Listed below are 6 crystals of space group P-3m1 together with their mean nearest-neighbour distance, minimum optical phonon frequency, basal-plane lattice thermal conductivity at 300 K and maximum zone-centre phonon frequency without LO shift. The values come from rev-vdW-DF2 calculations performed in VASP 6.6.1.

```
crystal    mean nearest-neighbour distance (Å)  min. optical phonon at Γ (cm⁻¹)  basal-plane lattice thermal conductivity at 300 K (W/(m K))  max. phonon at Γ, no LO shift (cm⁻¹)
HfSnSe2S2                               2.6361                            25.72                                                         9.01                                332.31
BeTe                                    2.4609                            37.76                                                        25.77                                469.30
BTe                                     1.9939                            90.92                                                        60.51                                990.08
BeS                                     2.0883                           161.63                                                        89.20                                584.25
BSe                                     1.8926                           125.87                                                       101.07                               1026.86
BS                                      1.8252                           202.04                                                       202.00                               1030.01
```

The basal-plane lattice thermal conductivity at 300 K is highest for BS and lowest for HfSnSe2S2, with values of 202.00 W/(m K) and 9.01 W/(m K) respectively. Taken as a whole, the entries with a higher basal-plane lattice thermal conductivity at 300 K also show a higher maximum zone-centre phonon frequency without LO shift in most cases. One departure concerns BeS and BTe. The basal-plane lattice thermal conductivity at 300 K is 89.20 W/(m K) for BeS and 60.51 W/(m K) for BTe, while the maximum zone-centre phonon frequency without LO shift is 584.25 cm⁻¹ and 990.08 cm⁻¹ respectively, so the maximum zone-centre phonon frequency without LO shift of BeS is lower despite the higher basal-plane lattice thermal conductivity at 300 K. For the 3 entries that contain boron, the basal-plane lattice thermal conductivity at 300 K averages 121.19 W/(m K). The corresponding mean for the other entries is 41.33 W/(m K). Replacing one element by the next one down its group lowers the basal-plane lattice thermal conductivity at 300 K at each step: BS 202.00 W/(m K), BSe 101.07 W/(m K), BTe 60.51 W/(m K).